### Crystals that contain gold and their calculated c-axis Drude plasma energy and c-axis product of resistivity and mean free path

Calculations with PBE in Quantum ESPRESSO give the c-axis Drude plasma energy and c-axis product of resistivity and mean free path for the 6 crystals that contain gold in the table below. The mean atomic mass column is read off the formula of each crystal and was not calculated.

<table>
<tr><th>crystal</th><th>structure</th><th>c-axis Drude plasma energy (eV)</th><th>c-axis product of resistivity and mean free path (×10⁻¹⁶ Ω m²)</th><th>mean atomic mass (u)</th></tr>
<tr><td>CuAu</td><td>P4/mmm</td><td>8.2</td><td>9.0</td><td>130.3</td></tr>
<tr><td>AgAu</td><td>P4/mmm</td><td>8.1</td><td>10.2</td><td>152.4</td></tr>
<tr><td>CoAu</td><td>P4/mmm</td><td>6.6</td><td>7.1</td><td>128.0</td></tr>
<tr><td>Au2Pt</td><td>I4/mmm</td><td>6.4</td><td>11.4</td><td>196.3</td></tr>
<tr><td>ScAu2</td><td>I4/mmm</td><td>4.2</td><td>16.3</td><td>146.3</td></tr>
<tr><td>BaAu2</td><td>P6/mmm</td><td>3.2</td><td>37.8</td><td>177.1</td></tr>
</table>

In most of the table, the c-axis product of resistivity and mean free path falls as the c-axis Drude plasma energy rises, so that a higher c-axis Drude plasma energy tends to come with a smaller c-axis product of resistivity and mean free path. CuAu and CoAu go against the tendency. Although the c-axis Drude plasma energy of CuAu is higher (8.2 eV versus 6.6 eV), its c-axis product of resistivity and mean free path is larger than that of CoAu (9.0 ×10⁻¹⁶ Ω m² versus 7.1 ×10⁻¹⁶ Ω m²).